The table below lists the elastic constant C13 and elastic constant C12 of 13 crystals of space group P3m1 that contain oxygen. All values were calculated with rigid-ion Morse in LAMMPS.

```
crystal    C13 (GPa)  C12 (GPa)
Zn5NiO6          122        140
MgZn5O6          117        135
MgZnO2           110        126
ZnCoO2           108        123
Mg3ZnO4           94        121
Mg5CoO6          102        115
MgCoO2            99        111
MgCo7O8           95        108
MnZnO2            94        104
Zn4SiGeO8         66         99
CaZn3O4           95         92
CaZn2O3           81         87
CaZnO2            83         72
```

I found that a higher elastic constant C13 usually went together with a higher elastic constant C12. An exception to this was MgCoO2: its elastic constant C13 (99 GPa) was higher than that of Mg3ZnO4 (94 GPa), but its elastic constant C12 (111 GPa) was lower than that of Mg3ZnO4 (121 GPa). Averaged over the 3 crystals that contain calcium, the elastic constant C12 was 84 GPa. For the other crystals it was 118 GPa.